Listed here are 15 zirconium vacancies together with their maximum gap near the Fermi level, defect formation energy, maximum shift of a host atom and outward shift of the neighbours. The values were computed with PBEsol in the unnamed plane-wave code.

```
crystal,crystal structure,defect,max. gap near the Fermi level (eV),defect formation energy (eV),max. shift of a host atom (Å),mean outward shift of neighbours (Å)
ZrO2,P4_2/nmc,"Zr vacancy, cell of 47 atoms",3.41,16.61,0.191,0.1
ZrHfO4,P-4m2,"Zr vacancy, cell of 23 atoms",3.10,16.54,0.305,0.1
ZrHf2TiO8,P-42m,"Zr vacancy, cell of 47 atoms",3.08,16.50,0.337,0.2
Sr2ZrTiO6,I4/m,"Zr vacancy, cell of 39 atoms",2.56,15.87,0.618,0.0
Zr3GeO8,Cmmm,"Zr vacancy (site 1 of 2), cell of 23 atoms",2.52,15.99,0.561,0.2
Ba4Zr3SnO12,P4/mmm,"Zr vacancy (site 1 of 2), cell of 39 atoms",2.50,16.73,0.157,0.1
Y2Zr2O7,Fd-3m,"Zr vacancy, cell of 43 atoms",2.29,16.00,0.235,0.1
ZrTi3O8,Pmm2,"Zr vacancy, cell of 47 atoms",1.97,13.32,1.133,0.4
Zr2HfTiO8,C222,"Zr vacancy, cell of 35 atoms",1.91,17.05,0.610,0.2
MgZr2PbS6,Pmm2,"Zr vacancy, cell of 29 atoms",1.20,4.54,1.827,0.0
ZrPI,–,"Zr vacancy, sheet, cell of 35 atoms",0.81,4.41,1.893,-0.7
BaZrS3,Pnma,"Zr vacancy, cell of 39 atoms",0.74,6.84,1.887,-0.3
ZrSeS,–,"Zr vacancy (next to 2 S and 4 Se), sheet, cell of 35 atoms",0.71,6.45,0.785,-0.3
Zr2SN2,P6_3/mmc,"Zr vacancy, cell of 39 atoms",0.71,11.55,0.148,0.1
ScZrAgS4,Imma,"Zr vacancy, cell of 27 atoms",0.37,8.51,0.193,0.0
```

- In general, the defect formation energy is higher where the maximum gap near the Fermi level is larger.
- Against the tendency, the Zr vacancy in Sr2ZrTiO6 shows a larger maximum gap near the Fermi level than the Zr vacancy in Zr2HfTiO8 (2.56 eV against 1.91 eV) together with a lower defect formation energy (15.87 eV against 17.05 eV).
- A mean maximum gap near the Fermi level of 2.59 eV is found for the 9 crystals that contain oxygen, and one of 0.76 eV for the others.